For 11 crystals that contain iron, the maximum atomic spin moments were calculated with PBE, using Quantum ESPRESSO 7.5. The results are collected in the table that follows. The mean atomic mass in the table is not a result of the calculations. It follows directly from the chemical formula.

| crystal | mean atomic mass (u) | max. spin moment of an atom (μB) |
|---|---|---|
| FeSb2 (Pnnm) | 99.8 | 1.2 |
| Fe4Te3Se (Fmm2) | 85.6 | 2.1 |
| Fe3CoNi2Sn6 (Cmmm) | 88.0 | 2.2 |
| Fe14CoPd (Pm-3m) | 59.2 | 2.7 |
| ZnFeCo4S8 (F-43m) | 43.8 | 2.7 |
| InFe2Co4Si (R-3m) | 61.3 | 2.9 |
| Fe2CoNi8Pd (P4/mmm) | 62.2 | 2.9 |
| MnFeNi6 (P4/mmm) | 57.9 | 3.3 |
| La2AlFeO6 (C2/m) | 45.7 | 3.8 |
| LiFeP2O7 (P2_1) | 21.5 | 3.8 |
| LiTl2FeF6 (P-3m1) | 58.6 | 3.9 |

The table points to an inverse tendency: the maximum atomic spin moment mostly declines as the mean atomic mass grows. The tendency does not hold everywhere. For LiTl2FeF6, the mean atomic mass is 58.6 u, above the 43.8 u of ZnFeCo4S8, but the maximum atomic spin moment of LiTl2FeF6, 3.9 μB, is larger than that of ZnFeCo4S8, 2.7 μB. Fe14CoPd and LiTl2FeF6 have nearly the same mean atomic mass, 59.2 u and 58.6 u, but clearly different maximum atomic spin moments: 2.7 μB and 3.9 μB.